# Calculated densities of crystals that contain boron

For 17 crystals that contain boron, the table gives the densities. These are calculated values, obtained with r2SCAN in GPAW. Note the difference in origin: the mean atomic mass follows from the formula, while the other values were calculated.

```
crystal    structure  density (g/cm³)  mean atomic mass (u)
GaB2As3         P3m1            5.264                    53
Mo3B2         P4/mbm            9.033                    62
CdB2H8        P4_2nm            2.291                    13
YRh3B          Pm-3m            9.252                    82
ZrTaB2        P4/mmm            9.230                    73
SrLaCuBO5       P4bm            5.617                    42
La2B3C          Amm2            4.730                    54
GaBAs2         P-4m2            5.302                    58
GaBSb2         P-4m2            5.844                    81
VBO4             I-4            2.533                    21
Al3BP2N2       P-4m2            2.920                    23
LaPd3B         Pm-3m            9.159                    94
CeIr3B         Pm-3m           15.778                   146
LaB6           Pm-3m            4.726                    29
ScB3N4         P-43m            3.558                    17
B3Sb2As         Imm2            5.892                    58
B4AsN3         P-43m            4.293                    20
```

If we compare two crystals, the one with the higher density will in most cases also have the higher mean atomic mass. One exception: Mo3B2 has a higher density than GaBSb2 (9.033 g/cm³ against 5.844 g/cm³), while its mean atomic mass is lower (62 u against 81 u). GaBSb2 is less dense than Mo3B2 because its atoms take up more room, 23.0 Å³ per atom against 11.4 Å³. This more than makes up for their greater mass. Of all the crystals in the table, CeIr3B has the highest density, 15.778 g/cm³, and CdB2H8 the lowest, 2.291 g/cm³.